Using VASP 6.6.1 at the r2SCAN level, the density, effective hole mass, minimum direct gap and mean nearest-neighbour distance were worked out for 10 crystals of space group P4/mmm that contain nitrogen, as the table shows.

```
crystal,density (g/cm³),hole mass (mₑ),minimum direct gap (eV),mean nearest-neighbour distance (Å)
ScAl2InN4,5.381,0.5,1.5,2.15
Sc5InN6,5.015,0.4,0.5,2.24
ScAl2GaN4,4.924,0.4,1.2,2.04
YSc5N6,4.563,0.3,0.3,2.23
ScAlN2,4.128,0.3,1.1,2.16
CaMg2SbN,4.008,0.1,0.5,2.42
CaMg2AsN,3.454,0.2,0.4,2.35
Li5GaTeN2,3.049,0.7,1.0,2.11
CaMg2PN,2.684,0.2,0.6,2.32
KN3,1.965,2.0,4.1,1.62
```

No crystal in the table exceeded the effective hole mass of KN3, which came to 2.0 mₑ, and none fell below the 0.1 mₑ of CaMg2SbN. Where the effective hole mass was larger, the mean nearest-neighbour distance was usually smaller.

The tendency did not hold for Sc5InN6 and ScAlN2. Although Sc5InN6 had the larger effective hole mass, 0.4 mₑ against 0.3 mₑ, its mean nearest-neighbour distance was larger (2.24 Å against 2.16 Å). Averaged over the 3 crystals that contain calcium, the effective hole mass came to 0.2 mₑ. For the others it was 0.7 mₑ.

The calculations left open whether all of these crystals could be made. A few existed only as predictions on paper.